Calculations with PBEsol in Quantum ESPRESSO 7.5 have now been completed for 12 crystals that contain fluorine, and the table presents the resulting density of states near the Fermi level and maximum atomic spin moment.

```
crystal      structure  DOS within 0.2 eV of the Fermi level (states/eV per atom)  max. spin moment of an atom (μB)
Ba2Co2S2OF2     I4/mmm                                                        0.5                             2.224
CuSnF6             R-3                                                        0.5                             0.771
Cs2NaCoF6        Fm-3m                                                        0.8                             3.001
VCuBr2F           P2/m                                                        0.5                             1.995
Ba2Fe2S2OF2     I4/mmm                                                        0.4                             3.147
TiCdH3F3          Pmmm                                                        0.1                             0.260
K2LiMnF6         Fm-3m                                                        0.4                             3.252
K2MnAgF6         Fm-3m                                                        0.2                             3.338
InRuF4           P-43m                                                        1.0                             2.385
Mn2PF             R-3m                                                        0.7                             3.257
MnCuF4            Cmmm                                                        0.4                             3.675
MnCrF4            Cmmm                                                        0.4                             4.064
```

For these crystals, density of states near the Fermi level and maximum atomic spin moment appear to vary independently of each other.